For 9 crystals that contain ruthenium I calculated the densities with PBE, running the calculations in VASP 6.6.1. The table lists the results. Note on the mean atomic mass: it is derived from the formula, not from the calculations.

| crystal | mean atomic mass (u) | density (g/cm³) |
|---|---|---|
| Al2FeRu (P4/mmm) | 52.72 | 6.8 |
| RuB4 (Pnnm) | 28.86 | 5.8 |
| NiRuSi2 (Pmc2_1) | 53.98 | 6.9 |
| Ru2SiGe (Pmn2_1) | 75.71 | 8.8 |
| Co3Rh2Ru (P3m1) | 80.61 | 10.6 |
| TiTaRu2 (Pmma) | 107.74 | 11.7 |
| Co3Ru3WMo (P-6m2) | 94.97 | 12.1 |
| SrCaRu2O6 (I-42m) | 42.58 | 5.9 |
| Co2NiRuSi8 (R3m) | 41.86 | 5.2 |

I find the highest density for Co3Ru3WMo (12.1 g/cm³) and the lowest density for Co2NiRuSi8 (5.2 g/cm³). Most crystals with a higher density also come out with a higher mean atomic mass. This does not hold for RuB4 and Co2NiRuSi8: RuB4 has the higher density of the two, 5.8 g/cm³ against 5.2 g/cm³, and still the lower mean atomic mass, 28.86 u against 41.86 u. Compared with RuB4, Co2NiRuSi8 is less dense although its atoms are heavier. Density equals the mean atomic mass divided by the volume per atom, and the volume per atom of Co2NiRuSi8 is 13.490 Å³, against 8.247 Å³ for RuB4. That explains it.